Using WC in FLEUR, we calculated the densities of states near the Fermi level of 12 crystals of space group R3m, and the results are collected in the table below. Each structure had first been relaxed with PBEsol, a separate method from that used for the calculations themselves. The figure for mean atomic mass is no product of the calculations: the formula fixes it.

| crystal | mean atomic mass (u) | DOS within 0.2 eV of the Fermi level (states/eV per atom) |
|---|---|---|
| NiTe | 93.15 | 0.545 |
| In3Au2Sb | 143.36 | 0.374 |
| Si2GeSn | 61.88 | 0.072 |
| ZnSnAs2 | 83.48 | 0.073 |
| Zr2Hf2CN3 | 74.18 | 0.283 |
| Ni2Cu3AgSn2 | 81.66 | 0.401 |
| NiAgPI | 81.11 | 0.540 |
| In2Ni3PBr | 73.80 | 0.466 |
| NbWC | 96.25 | 0.591 |
| Pt4Si3Ge | 117.15 | 0.235 |
| MnFeSO | 39.71 | 0.865 |
| SrAg4BiP | 108.44 | 0.195 |

Of all the crystals here, MnFeSO has the highest density of states near the Fermi level, at 0.865 states/eV per atom, and Si2GeSn the lowest density of states near the Fermi level, at 0.072 states/eV per atom. The mean atomic mass and the density of states near the Fermi level show no clear relation to each other here.